Calculations with VASP 6.6.1 at the r2SCAN+D3(BJ) level supply the maximum atomic spin moment, gap between filled and empty levels and substitution energy of the 7 point defects in crystals that contain oxygen assembled in the table.

| crystal | crystal structure | defect | max. spin moment of an atom (μB) | gap between filled and empty levels (eV) | substitution energy (eV) |
|---|---|---|---|---|---|
| Te6Br2O11 | Cmcm | Al-doped, cell of 38 atoms | 0.11 | 0.07 | -2.5 |
| Bi2BrClO2 | P4mm | Pb-doped, cell of 24 atoms | 0.21 | 0.13 | 1.2 |
| AgNO2 | Imm2 | C-doped, cell of 32 atoms | 0.20 | 0.43 | -1.3 |
| HgO | Pnma | P-doped, cell of 32 atoms | 0.28 | 0.64 | 2.0 |
| NiO2 | CdI2 type | Co-doped, cell of 54 atoms | 0.87 | 0.75 | -0.4 |
| AsPO4 | Pnma | Ge-doped, cell of 48 atoms | 0.68 | 0.87 | 4.7 |
| AlClO | Pmmn | N-doped, cell of 24 atoms | 0.51 | 1.57 | 5.5 |

On the whole, the substitution energy and the gap between filled and empty levels rise together: where the substitution energy is higher, the gap between filled and empty levels is usually larger too. One pair that goes against it is Pb-doped Bi2BrClO2 and C-doped AgNO2. Although Pb-doped Bi2BrClO2 has the higher substitution energy, 1.2 eV compared with -1.3 eV, its gap between filled and empty levels of 0.13 eV is smaller than the 0.43 eV of C-doped AgNO2. Of the crystals in the table, N-doped AlClO has the highest substitution energy, at 5.5 eV, while Al-doped Te6Br2O11 has the lowest, at -2.5 eV. All defects considered here are neutral, with energies given for atoms exchanged with the pure elements.